We use UPET 0.3.1 to calculate, with PET-OMat-S, the defect formation energy and maximum shift of a host atom of 9 sulfur interstitials in crystals that contain sulfur. The table collects the results.

| crystal | crystal structure | defect | defect formation energy (eV) | max. shift of a host atom (Å) |
|---|---|---|---|---|
| GdS | rock salt | S interstitial, cell of 33 atoms | 5.86 | 0.345 |
| ZrTiS4 | P2_1/m | S interstitial, cell of 25 atoms | 1.97 | 0.366 |
| TlBiS2 | R-3m | S interstitial, +1.5% biaxial strain in the (0001) plane, cell of 29 atoms | 0.99 | 0.797 |
| MnS | R-3m | S interstitial, cell of 29 atoms | 3.44 | 0.973 |
| Pb2SeS | R-3m | S interstitial, cell of 29 atoms | 1.18 | 0.983 |
| CdZnS2 | P3m1 | S interstitial, cell of 33 atoms | 1.54 | 1.094 |
| Li2CuS2 | P-4m2 | S interstitial, cell of 31 atoms | 0.34 | 1.108 |
| Cd4Se3S | P3m1 | S interstitial, cell of 33 atoms | 1.25 | 1.196 |
| Mg3ZnTe2S2 | Cmm2 | S interstitial, cell of 33 atoms | 0.32 | 1.970 |

Where the defect formation energy is higher, the maximum shift of a host atom tends to be smaller. Compare the S interstitial in CdZnS2 and the S interstitial in TlBiS2. The defect formation energy of the S interstitial in CdZnS2 is higher, 1.54 eV against 0.99 eV, but its maximum shift of a host atom is larger: 1.094 Å against 0.797 Å. Of all entries, the S interstitial in Mg3ZnTe2S2 shows the largest maximum shift of a host atom (1.970 Å), while the S interstitial in GdS shows the smallest maximum shift of a host atom (0.345 Å).

These are neutral defects. Their energies use the pure elements as the reservoir for exchanged atoms.